## Computed band gap, work function and surface energy of selected films with (010) faces

This table covers 9 films with (010) faces. For each of them it gives the band gap, work function and surface energy. The values come from r2SCAN+rVV10 calculations run in the unnamed code.

| crystal | crystal structure | film | band gap (eV) | work function (eV) | surface energy (J/m²) |
|---|---|---|---|---|---|
| InMoO4(010) | Cmmm | 13.6 Å | 0.0 | 4.941 | 0.987 |
| TiSi(010) | Cmmm | 8.4 Å | 0.0 | 3.614 | 1.428 |
| NiPdSiGe(010) | P2_1/m | 6.9 Å | 0.0 | 4.725 | 1.763 |
| NiPtSiGe(010) | P2_1/m | 5.3 Å | 0.0 | 4.854 | 1.809 |
| LiGaCo2O4(010) | C2/m | 4.2 Å | 0.0 | 4.271 | 1.943 |
| CoP2(010) | P2_1/c | 8.3 Å | 0.0 | 5.305 | 2.066 |
| MgZn2CdO4(010) | Amm2 | 12.0 Å | 0.0 | 5.452 | 2.759 |
| VCoCu(010) | Imm2 | 3.5 Å | 0.0 | 4.504 | 3.101 |
| NbWMo2(010) | Cmm2 | 6.8 Å | 0.0 | 4.846 | 3.405 |

NbWMo2(010) has the highest surface energy of the table, 3.405 J/m². InMoO4(010) has the lowest, 0.987 J/m². In this table, the surface energy does not follow the work function in any clear way. The 3 crystals that contain silicon have a mean surface energy of 1.667 J/m². The others have a mean of 2.377 J/m². The work function is almost equal for NiPtSiGe(010) and NbWMo2(010), at 4.854 eV and 4.846 eV. The surface energy is not. It is 1.809 J/m² for NiPtSiGe(010) and 3.405 J/m² for NbWMo2(010).